## Crystals that contain lithium and their maximum atomic spin moments

In this section I turn to 7 crystals that contain lithium. Their maximum atomic spin moments, as listed below, come from calculations with mBJ that I carried out in VASP. The geometries come from an earlier relaxation with PBEsol. I have included the mean atomic mass for reference. It is taken from the formula, not computed.

| crystal | structure | max. spin moment of an atom (μB) | mean atomic mass (u) |
|---|---|---|---|
| Li2MnO2 | P-3m1 | 4.62 | 20 |
| LiFeS2O8 | C2/m | 4.24 | 21 |
| LiVF3 | R-3 | 2.71 | 23 |
| LiCrS2 | C2/m | 2.70 | 31 |
| Li2Cr3TeO8 | R-3m | 2.69 | 30 |
| Li3TaCo2O6 | C2/m | 2.66 | 35 |
| Li2FeO4 | Cmcm | 0.89 | 19 |

The largest maximum atomic spin moment in the table belongs to Li2MnO2 and the smallest to Li2FeO4. The mean atomic mass gives little indication of the maximum atomic spin moment here. The two do not appear to be related in any clear way.